## A table of crystals of two elements with their density of states near the Fermi level and electron mean free path at 300 K

This table holds calculated density of states near the Fermi level and electron mean free path at 300 K for 13 crystals of two elements. The method was PBEsol, run in the unnamed plane-wave code. Bear in mind that the mean atomic mass is not a computed value. The formula fixes it.

| crystal | DOS within 0.2 eV of the Fermi level (states/eV per atom) | electron mean free path at 300 K (nm) | mean atomic mass (u) |
|---|---|---|---|
| OsSi (CsCl type) | 0.131 | 40.62 | 109 |
| Al3Cu (P4/mmm) | 0.295 | 19.30 | 36 |
| AlCu (P3m1) | 0.310 | 14.70 | 45 |
| Al2Ir (P4/mmm) | 0.323 | 15.16 | 82 |
| W3Mo (Cmcm) | 0.472 | 15.93 | 162 |
| Ta2Mo3 (R-3m) | 0.481 | 18.17 | 130 |
| Ta2Mo3 (I4/mmm) | 0.534 | 16.73 | 130 |
| Hf2C (CdI2 type) | 0.650 | 6.79 | 123 |
| VSb2 (I4/mcm) | 0.835 | 2.87 | 98 |
| CuPt (P4/mmm) | 1.026 | 13.36 | 129 |
| Zr3Hf (Cu3Au type) | 1.401 | 2.02 | 113 |
| V3Ni (Pm-3n) | 1.481 | 1.60 | 53 |
| TaV (CsCl type) | 1.691 | 2.33 | 116 |

On the whole, a crystal with a higher density of states near the Fermi level has a shorter electron mean free path at 300 K. This is a tendency, not a law. Ta2Mo3 (R-3m) and AlCu break the pattern. With 0.481 states/eV per atom against 0.310 states/eV per atom, Ta2Mo3 (R-3m) has the higher density of states near the Fermi level. Its electron mean free path at 300 K of 18.17 nm is longer than the 14.70 nm of AlCu. The longest electron mean free path at 300 K belongs to OsSi, with 40.62 nm. The shortest electron mean free path at 300 K belongs to V3Ni, with 1.60 nm. Split the table in two. The 3 crystals that contain vanadium have a mean electron mean free path at 300 K of 2.27 nm. The others have a mean of 16.28 nm.